This entry gives the calculated volume per atom and density for 10 crystals that contain tin, obtained with LAK in VASP 6.6.1.

| crystal | structure | volume per atom (Å³) | density (g/cm³) |
|---|---|---|---|
| SiGeSn | Imm2 | 26.785 | 4.534 |
| Zr3Sn | Pm-3n | 23.479 | 6.938 |
| Pd2SnBi | P-6m2 | 23.244 | 9.654 |
| Ba2TaSnO6 | P4/mmm | 14.956 | 7.442 |
| Ba2ZrSnO6 | P4/mmm | 14.800 | 6.514 |
| BaSn2PbO6 | Fm-3m | 14.116 | 7.975 |
| SnPbO3 | cubic perovskite | 13.766 | 9.021 |
| GeSnO3 | cubic perovskite | 13.313 | 5.971 |
| Sr2TiSnO6 | Fm-3m | 12.933 | 5.621 |
| BaAl2SnO6 | P4/mmm | 10.882 | 6.196 |

No clear pattern connects the volumes per atom in this table with the densities. Density follows from two quantities: the mean atomic mass and the volume per atom. Dividing the first, in u, by the second, in Å³, and multiplying by 1.6605 yields g/cm³. The density ranges from 4.534 g/cm³ for SiGeSn to 9.654 g/cm³ for Pd2SnBi. A similar volume per atom does not mean a similar density: Zr3Sn has 23.479 Å³ and 6.938 g/cm³, Pd2SnBi has 23.244 Å³ and 9.654 g/cm³.